Films that contain cadmium: surface energy and electron affinity

We look at 10 films that contain cadmium. Their surface energy and electron affinity were calculated with WC. The code was SIESTA 5.4.2.

| crystal | crystal structure | film | surface energy (J/m²) | electron affinity (eV) |
|---|---|---|---|---|
| ZnCdTeSe(11-20) | R3m | 4.4 Å | 0.333 | 3.2 |
| CdCN2(110) | I-42d | 3.4 Å | 0.337 | 2.6 |
| CdSe(10-10) | wurtzite | 14.9 Å | 0.344 | 4.6 |
| CdS(10-10) | P6_3mc | 3.6 Å | 0.381 | 3.7 |
| CdZnS2(11-20) | P3m1 | 3.9 Å | 0.408 | 3.2 |
| CdSb(001) | Pbca | 4.3 Å | 0.424 | 3.3 |
| CdSn2Te3(10-10) | P-3m1 | 11.6 Å | 0.457 | 4.4 |
| Cd4PbS5(010) | C2/m | 3.9 Å | 0.488 | 3.5 |
| Cd2Ag3BiO6(010) | C2/m | 5.1 Å | 0.662 | 5.1 |
| Li2ZnCdP2(11-20) | R3m | 8.4 Å | 0.700 | 2.8 |

In this table, electron affinity and surface energy show no clear relation. The surface energy ranges from 0.333 J/m² for ZnCdTeSe(11-20) to 0.700 J/m² for Li2ZnCdP2(11-20).